The table lists the density, formation energy and volume per atom of 12 crystals that contain palladium, calculated with PET-MAD-S 1.6 in UPET 0.3.1.

| crystal | density (g/cm³) | formation energy (eV/atom) | volume per atom (Å³) |
|---|---|---|---|
| La2Pd3IrPb4 (P4mm) | 11.21 | −0.5174 | 24.0 |
| PdAsBr (P2_12_12_1) | 6.49 | −0.2611 | 22.3 |
| PdPt2Te3 (Cmc2_1) | 10.98 | −0.2637 | 22.2 |
| BaPd2As2 (I4/mmm) | 7.81 | −0.8374 | 21.3 |
| YAlPd (P-62m) | 6.13 | −0.9224 | 20.1 |
| CuPd2Bi (P-6m2) | 10.57 | 0.0040 | 19.1 |
| BaPd2CS (P4mm) | 6.96 | −0.3265 | 18.8 |
| PdSe (NiAs type) | 8.30 | −0.2955 | 18.5 |
| CdPdP4 (Pc) | 5.18 | −0.2011 | 18.3 |
| Au3Pd (C2/m) | 16.96 | −0.0679 | 17.1 |
| PdPtSiGe (P2_1/m) | 10.65 | −0.5245 | 15.7 |
| Al3Pd4Ge (R3) | 8.24 | −0.7833 | 14.6 |

For these crystals, the volume per atom does not follow the formation energy in any clear way. Although La2Pd3IrPb4 and PdPtSiGe match closely in formation energy, at −0.5174 eV/atom and −0.5245 eV/atom, their volume per atom is clearly different, 24.0 Å³ against 15.7 Å³.